We calculated change in volume per atom, substitution energy and distance to the site's neighbours for 10 bismuth-doped crystals that contain germanium with PBEsol, using GPAW, and put the results in the table below.

```
crystal      crystal structure                      defect  change in volume (%)  substitution energy (eV)  mean distance to neighbours (Å)
GeO2                  P4_2/mnm  Bi-doped, cell of 24 atoms                   7.5                     4.154                           2.1253
MnGeO3                     R-3  Bi-doped, cell of 40 atoms                   2.5                     2.839                           2.2900
WGe2                    I4/mmm  Bi-doped, cell of 27 atoms                   2.8                     2.547                           2.8112
Si4GeC                    P3m1  Bi-doped, cell of 24 atoms                   2.3                     2.201                           2.3542
Ba2GeTe2Se2             P2_1/m  Bi-doped, cell of 28 atoms                   0.3                     1.644                           2.6817
SiGe                       R3m  Bi-doped, cell of 40 atoms                   1.5                     1.478                           2.6453
SnGeSiC                    R3m  Bi-doped, cell of 28 atoms                   1.9                     1.452                           2.4652
Si6GeSn                  P-42m  Bi-doped, cell of 32 atoms                   0.3                     0.966                           2.6416
NbGeSb                  P4/nmm  Bi-doped, cell of 24 atoms                   0.8                     0.707                           3.0628
Ca4SiGe                 P4/mmm  Bi-doped, cell of 24 atoms                   1.6                    −0.584                           3.2493
```

There's a general trend here: the higher the substitution energy, the larger the change in volume per atom, more or less. It doesn't hold for Bi-doped Ba2GeTe2Se2 compared with Bi-doped Ca4SiGe. Its substitution energy is higher (1.644 eV against −0.584 eV), yet its change in volume per atom, at 0.3 %, is smaller than that of Bi-doped Ca4SiGe, at 1.6 %.